# Formation energy and volume per atom of crystals of space group P3m1

Calculations with rev-vdW-DF2, carried out in VASP, yielded the formation energy and volume per atom of the 8 crystals of space group P3m1 shown in the table.

| crystal | formation energy (eV/atom) | volume per atom (Å³) |
|---|---|---|
| InFeTeSe | −0.1115 | 25.5 |
| Zn2GeTe3 | −0.1936 | 31.7 |
| TaWMo2Te8 | −0.2120 | 25.8 |
| TiVSnSe6 | −0.6732 | 22.6 |
| TiSn3SeS7 | −0.6950 | 22.6 |
| HfVSnSe6 | −0.7419 | 23.7 |
| ZrVSnSe6 | −0.7476 | 23.8 |
| TaW3SeS7 | −0.9609 | 18.6 |

With −0.1115 eV/atom, the formation energy of InFeTeSe is the highest in the table. That of TaW3SeS7, −0.9609 eV/atom, is the lowest. As a rule, crystals whose volume per atom is larger also have a higher formation energy. An exception is formed by ZrVSnSe6 and TiVSnSe6: ZrVSnSe6 has the larger volume per atom (23.8 Å³ against 22.6 Å³), yet its formation energy is lower (−0.7476 eV/atom against −0.6732 eV/atom). No steady trend in the formation energy is seen along the series TiVSnSe6 −0.6732 eV/atom, ZrVSnSe6 −0.7476 eV/atom, HfVSnSe6 −0.7419 eV/atom, in which a single element moves down its group. Averaged over the 3 crystals that contain tellurium, the formation energy is −0.1724 eV/atom, compared with −0.7637 eV/atom for the rest of the table.